The table below lists the band gaps of 15 crystals that contain sulfur, calculated with PBEsol in PySCF 2.15.1. The mean atomic mass follows from the chemical formula, so it does not depend on the calculations.

| crystal | mean atomic mass (u) | band gap (eV) |
|---|---|---|
| KLaS2 (R-3m) | 60.5 | 2.37 |
| Zn2Cd2SeS3 (P3m1) | 66.3 | 1.04 |
| Cd2SeS (R3m) | 84.0 | 0.57 |
| CsZnPS4 (I-4) | 51.1 | 2.54 |
| CdPbS2 (Pmn2_1) | 95.9 | 1.00 |
| BaSn2PbS4 (C2/m) | 88.8 | 0.68 |
| Cd2Pb2TeSe2S (P4/mmm) | 119.6 | 0.00 |
| Zn2SeS (R3m) | 60.4 | 1.36 |
| Ba2SrSO6 (Fm-3m) | 49.0 | 3.51 |
| LiZnPS4 (I-4) | 33.1 | 2.54 |
| GdS (zinc blende) | 94.7 | 0.00 |
| Rb2S (antifluorite) | 67.7 | 2.04 |
| Cd6TeSe3S2 (P3m1) | 91.9 | 0.00 |
| Ge2TeS (Cm) | 76.2 | 0.38 |
| CsLaS2 (R-3m) | 84.0 | 2.28 |

The 3 crystals that contain tellurium have a mean band gap of 0.13 eV, while the others average 1.66 eV. A crystal with a larger band gap usually has a lower mean atomic mass, with some exceptions. One counterexample is CdPbS2, whose band gap of 1.00 eV is larger than that of Ge2TeS (0.38 eV). Its mean atomic mass of 95.9 u is nevertheless higher than the 76.2 u found for Ge2TeS. Likewise, CsLaS2 has a larger band gap than Zn2Cd2SeS3 (2.28 eV versus 1.04 eV), while its mean atomic mass is higher, at 84.0 u against 66.3 u.